Maximum shift of a host atom and outward shift of the neighbours of copper vacancies

Here is a table of 9 copper vacancies with their maximum shift of a host atom and outward shift of the neighbours, all calculated with PBEsol in VASP.

| crystal | crystal structure | defect | max. shift of a host atom (Å) | mean outward shift of neighbours (Å) |
|---|---|---|---|---|
| KCu3O2 | R-3m | Cu vacancy, cell of 23 atoms | 0.97 | 0.3 |
| Ni2CuO4 | spinel | Cu vacancy, cell of 27 atoms | 0.07 | 0.1 |
| CuRhO2 | R-3m | Cu vacancy, +3% biaxial strain in the (0001) plane, cell of 27 atoms | 0.13 | 0.1 |
| Cu3N | ReO3 type | Cu vacancy, cell of 31 atoms | 0.06 | 0.0 |
| CrCuS2 | R3m | Cu vacancy, cell of 27 atoms | 0.09 | 0.0 |
| Cu2AuI3 | P3m1 | Cu vacancy (site 4 of 4), cell of 35 atoms | 0.09 | 0.0 |
| Cu3Ge | P-6m2 | Cu vacancy (next to 12 Cu), cell of 35 atoms | 0.06 | 0.0 |
| Cu | hcp | Cu vacancy, +2% biaxial strain in the (0001) plane, cell of 35 atoms | 0.03 | 0.0 |
| CoCu | WC type | Cu vacancy, cell of 35 atoms | 0.04 | 0.0 |

Of all the entries, the Cu vacancy in KCu3O2 comes out with the largest maximum shift of a host atom (0.97 Å) and the Cu vacancy in Cu with the smallest (0.03 Å). On the whole, the maximum shift of a host atom rises along with the outward shift of the neighbours: where the outward shift of the neighbours is larger, the maximum shift of a host atom is usually larger too.

An example that does not fit is the Cu vacancy in Ni2CuO4 against the Cu vacancy in CrCuS2: 0.1 Å against 0.0 Å in outward shift of the neighbours, but 0.07 Å against 0.09 Å in maximum shift of a host atom, so the maximum shift of a host atom of the Cu vacancy in Ni2CuO4 is smaller. Averaged over the 3 entries that contain oxygen, the maximum shift of a host atom is 0.39 Å, compared with 0.06 Å for the remaining ones.